# Results: Debye temperature, Poisson's ratio and Young's modulus of crystals that contain oxygen

Below are the Debye temperature, Poisson's ratio and Young's modulus of 8 crystals that contain oxygen. Every value was computed with PBE using the unnamed plane-wave code.

| crystal | elastic Debye temperature (K) | Poisson's ratio | Young's modulus (GPa) |
|---|---|---|---|
| HfZnFe2O6 (R3) | 417 | 0.35 | 141.3 |
| La2FeBiO6 (R-3) | 318 | 0.33 | 104.1 |
| Be2Al3GaO8 (Pm) | 656 | 0.32 | 162.8 |
| Zr2SiGeO8 (I-4) | 609 | 0.32 | 229.5 |
| ScAlSi2O7 (C2) | 712 | 0.30 | 196.0 |
| LaAl2GaO6 (R3) | 572 | 0.30 | 207.7 |
| BaO (rock salt) | 291 | 0.28 | 90.4 |
| Ba3EuO4 (Pm-3m) | 301 | 0.27 | 99.9 |

There is a general tendency here: where the Young's modulus is higher, the Debye temperature is usually higher as well. This does not hold for Zr2SiGeO8 and ScAlSi2O7. The Young's modulus of Zr2SiGeO8 is higher (229.5 GPa against 196.0 GPa), but its Debye temperature of 609 K is lower than the 712 K of ScAlSi2O7. The same happens with LaAl2GaO6 and Be2Al3GaO8: LaAl2GaO6 has the higher Young's modulus (207.7 GPa vs 162.8 GPa), while its Debye temperature (572 K) is lower than that of Be2Al3GaO8 (656 K). Averaged over the 3 entries that contain aluminium, the Young's modulus comes to 188.8 GPa, against 133.0 GPa for the remaining crystals.